Below are calculated ionisation energy, electron affinity and band gap for 12 films that contain antimony. The values come from LDA calculations run in VASP 6.6.1. Structure relaxation was done separately, with r2SCAN, before these calculations.

| crystal | crystal structure | film | ionisation energy (eV) | electron affinity (eV) | band gap (eV) |
|---|---|---|---|---|---|
| AlGa2Sb2As(11-20) | P3m1 | 8.5 Å | 4.98 | 4.23 | 0.745 |
| Al2Ga3InSb6(010) | Cm | 13.1 Å | 4.80 | 4.24 | 0.567 |
| GaIn2Sb3(010) | Imm2 | 13.5 Å | 4.63 | 4.41 | 0.221 |
| Al3BiSbAs(11-20) | P3m1 | 8.6 Å | 4.97 | 4.26 | 0.713 |
| NaCdSb(010) | Pnma | 11.8 Å | 4.13 | 3.93 | 0.194 |
| Ge2BiSbTe5(010) | Cm | 6.1 Å | 4.84 | 3.96 | 0.880 |
| MgSb2O6(100) | P4_2/mnm | 9.5 Å | 8.48 | 6.73 | 1.753 |
| Al2Ga3Sb4As(100) | Imm2 | 8.6 Å | 4.89 | 4.45 | 0.441 |
| Ge2Sb2Te5(010) | Cm | 6.0 Å | 4.75 | 4.09 | 0.668 |
| InCdSbS(11-20) | R3m | 4.4 Å | 5.55 | 3.75 | 1.805 |
| Al4SbAsP2(11-20) | R3m | 10.1 Å | 5.17 | 4.73 | 0.446 |
| BSbO4(110) | I4_1/amd | 8.9 Å | 8.39 | 6.83 | 1.562 |

The ionisation energy follows the band gap in most cases: a larger band gap, a higher ionisation energy. The trend does not hold for Ge2BiSbTe5(010) compared with Al4SbAsP2(11-20). With a band gap of 0.880 eV against 0.446 eV, Ge2BiSbTe5(010) still has the lower ionisation energy, 4.84 eV against 5.17 eV. The largest band gap belongs to InCdSbS(11-20) and the smallest band gap to NaCdSb(010).